This table holds calculated Young's modulus, lattice parameter a, density and Debye temperature for 13 crystals of space group R32. The method was PET-OMAD-S, and the program was UPET.

| crystal | Young's modulus (GPa) | a (Å) | density (g/cm³) | elastic Debye temperature (K) |
|---|---|---|---|---|
| TaV2N3 | 539.67 | 4.85 | 9.768 | 750 |
| Ta2NbN3 | 487.58 | 5.08 | 12.913 | 586 |
| TaNb2N3 | 477.25 | 5.08 | 10.613 | 639 |
| Mo3PC2 | 418.42 | 5.21 | 8.195 | 658 |
| TaW2N3 | 409.71 | 4.98 | 15.887 | 481 |
| Mo3P2C | 342.87 | 5.38 | 7.810 | 588 |
| Al2W3Mo3 | 332.85 | 6.98 | 12.330 | 438 |
| Ta3Al2W3 | 240.42 | 7.14 | 14.821 | 329 |
| Nb3Al2W3 | 224.65 | 7.14 | 11.434 | 362 |
| Ta3Nb3Al2 | 151.18 | 7.28 | 10.653 | 299 |
| AlInS3 | 94.86 | 6.32 | 4.060 | 369 |
| GaInS3 | 74.99 | 6.37 | 4.671 | 301 |
| Zr5Be | 68.51 | 5.48 | 6.345 | 244 |

At the ends of the Debye temperature range stand Zr5Be, with 244 K, and TaV2N3, with 750 K. Where the Young's modulus is higher, the Debye temperature is mostly higher too. The tendency fails for Ta2NbN3 and Mo3PC2: Young's modulus 487.58 GPa against 418.42 GPa, Debye temperature 586 K against 658 K. The crystal with the higher Young's modulus, Ta2NbN3, has the lower Debye temperature. Mean Debye temperature: 614 K for the 4 crystals that contain nitrogen, 399 K for the others.